# Poisson's ratio, transverse speed of sound and Young's modulus for a set of crystals that contain silicon

I calculated Poisson's ratio, transverse speed of sound and Young's modulus for 11 crystals that contain silicon with PBEsol, using the unnamed code. The results are collected in the table below.

| crystal | Poisson's ratio | transverse speed of sound (km/s) | Young's modulus (GPa) |
|---|---|---|---|
| VPtSi (half-Heusler) | 0.38 | 2.131 | 124.9 |
| ZrMoSi2 (R-3m) | 0.37 | 2.697 | 118.6 |
| Zr2HfSi3N8 (Pm) | 0.35 | 2.791 | 106.1 |
| ScGaSiGeO7 (P1) | 0.31 | 3.780 | 164.4 |
| ZnFe2Co4Si (P4/mmm) | 0.30 | 3.486 | 267.3 |
| La2InSi (Amm2) | 0.30 | 2.113 | 71.8 |
| Cd2SiGeAs3P (P1) | 0.29 | 2.512 | 83.5 |
| Mg2TiSiO6 (R3) | 0.27 | 5.113 | 255.9 |
| Si8Sn3C (Cm) | 0.24 | 3.678 | 131.1 |
| SiGe (Imm2) | 0.22 | 3.789 | 137.5 |
| Si3Ge3N8 (R-3m) | 0.19 | 6.230 | 499.7 |

The highest Poisson's ratio in the table belongs to VPtSi (0.38), the lowest to Si3Ge3N8 (0.19). The transverse speed of sound and the Poisson's ratio tend to move in opposite directions: a higher transverse speed of sound usually comes with a lower Poisson's ratio.

ZrMoSi2 and La2InSi are an exception. ZrMoSi2 has the higher transverse speed of sound (2.697 km/s against 2.113 km/s). Yet its Poisson's ratio is higher, at 0.37 against 0.30. Averaged over the 4 crystals that contain germanium, the Poisson's ratio is 0.25, against 0.32 for the remaining ones.